The lattice parameter b and volume per atom of 7 crystals of space group Ima2 were calculated with PET-OMAD-S+D3(BJ) in UPET 0.3.1 and are gathered in the table that follows.

```
crystal   b (Å)  volume per atom (Å³)
GaInSb2   8.842                  30.4
AlInSbAs  8.543                  27.5
SiO2      8.416                  17.6
Al2SbAs   8.289                  25.1
Mg2SeS    8.104                  23.5
GeO2      8.085                  18.5
CO2       6.352                   9.2
```

At 30.4 Å³, the volume per atom of GaInSb2 is the largest listed, whereas that of CO2, at 9.2 Å³, is the smallest. On the whole, the volume per atom follows the lattice parameter b. Where the lattice parameter b is larger, the volume per atom is usually larger too.

Among the crystals that break the pattern are SiO2 and Mg2SeS, where a larger lattice parameter b for SiO2 (8.416 Å against 8.104 Å) goes with a smaller volume per atom (17.6 Å³ against 23.5 Å³). The 3 crystals that contain oxygen have a mean volume per atom of 15.1 Å³, while the remaining ones average 26.6 Å³. For CO2 9.2 Å³, SiO2 17.6 Å³, GeO2 18.5 Å³, the volume per atom climbs at every step as the changing element moves further down its group.